# Table of formation energy, mean nearest-neighbour distance and band gap for crystals of space group I-4m2 that contain selenium

Calculated values of formation energy, mean nearest-neighbour distance and band gap for 10 crystals of space group I-4m2 that contain selenium follow. Method: LDA, program: GPAW 26.7.0.

| crystal | formation energy (eV/atom) | mean nearest-neighbour distance (Å) | band gap (eV) |
|---|---|---|---|
| GeBi2Se4 | -0.2167 | 2.795 | 0.0 |
| ZnHg2SeS2 | -0.4411 | 2.438 | 0.0 |
| In2CuAsSe2 | -0.3326 | 2.482 | 0.0 |
| SnPbTeSe | -0.3584 | 3.032 | 0.0 |
| GaGeSbSe4 | -0.2112 | 2.664 | 0.0 |
| GeBiSbSe4 | -0.1857 | 2.773 | 0.0 |
| GeSb2Te2Se2 | -0.0606 | 2.818 | 0.0 |
| Zn2HgTe2Se | -0.3700 | 2.553 | 0.2 |
| Zn2CdSe3 | -0.6166 | 2.444 | 0.9 |
| Zn2BeSe3 | -0.7001 | 2.318 | 2.0 |

Crystals with a larger band gap mostly have a lower formation energy. Zn2HgTe2Se and ZnHg2SeS2 go against this: Zn2HgTe2Se has the larger band gap (0.2 eV against 0.0 eV), yet its formation energy is higher, -0.3700 eV/atom against -0.4411 eV/atom. Averaged over the 4 crystals that contain zinc, the formation energy is -0.5320 eV/atom. The remaining entries average -0.2275 eV/atom. The band gaps here come from LDA, which usually gives values smaller than those measured.